The table below covers 10 point defects in crystals that contain silicon. The defect formation energy and maximum shift of a host atom in it were calculated with PBE, using GPAW 26.7.0.

```
crystal  crystal structure                                                                       defect  defect formation energy (eV)  max. shift of a host atom (Å)
BaPtSi               P2_13                                          Si-on-Pt antisite, cell of 24 atoms                           2.0                           0.05
Si3N4                I-43d                                                  N vacancy, cell of 27 atoms                           3.4                           0.08
SiC                 P6_3mc  Cu interstitial, +3.6% biaxial strain in the (0001) plane, cell of 33 atoms                           5.3                           0.11
Si3Ge5               P-43m                                  Ge vacancy (next to 4 Ge), cell of 31 atoms                           2.7                           0.17
NbSiC2                 R3m                                          Nb-on-Si antisite, cell of 28 atoms                          -0.1                           0.18
Si5Ge3                P3m1                                   Ge vacancy (site 1 of 3), cell of 31 atoms                           2.4                           0.20
NbSi2C3               P3m1                                   Si vacancy (site 2 of 2), cell of 23 atoms                           4.8                           0.23
Si7Ge                 C2/m                                   Si vacancy (site 2 of 5), cell of 31 atoms                           3.4                           0.43
Si11Ge                P3m1                                  Si vacancy (site 9 of 11), cell of 35 atoms                           3.5                           0.53
SiGe2Sn              P-4m2                                             O interstitial, cell of 33 atoms                          -2.3                           0.58
```

Among these crystals, the O interstitial in SiGe2Sn has the largest maximum shift of a host atom, 0.58 Å, while the Si-on-Pt antisite in BaPtSi has the smallest, 0.05 Å. For maximum shift of a host atom and defect formation energy, there's no clear pattern across the table. All defects here carry no charge. Their energies assume that atoms are exchanged with the pure elements.